Calculated values (LDA, VASP) of the lattice parameter a, net spin moment per atom, Poisson's ratio and bulk modulus are listed for 8 crystals of the Cu3Au type.

\begin{tabular}{lrrrr}
\hline
crystal & a (Å) & net moment per atom (μB) & Poisson's ratio & bulk modulus (GPa) \\
\hline
LiFe3 & 3.43 & 1.305 & 0.342 & 175.7 \\
ZnFe3 & 3.52 & 1.441 & 0.340 & 204.0 \\
AlCo3 & 3.46 & 0.322 & 0.325 & 239.2 \\
Ni3Pd & 3.55 & 0.566 & 0.317 & 239.8 \\
FeNi3 & 3.45 & 1.140 & 0.299 & 248.5 \\
Fe3Au & 3.66 & 1.822 & 0.286 & 169.0 \\
Fe3Ag & 3.63 & 1.699 & 0.273 & 151.7 \\
FeCo3 & 3.39 & 0.639 & 0.172 & 187.2 \\
\hline
\end{tabular}

The largest net spin moment per atom belongs to Fe3Au, at 1.822 μB. The smallest belongs to AlCo3, at 0.322 μB. In most cases, the crystal with the larger net spin moment per atom has the lower bulk modulus. An exception: the net spin moment per atom of FeNi3 is larger than that of AlCo3 (1.140 μB against 0.322 μB), but its bulk modulus is higher (248.5 GPa against 239.2 GPa).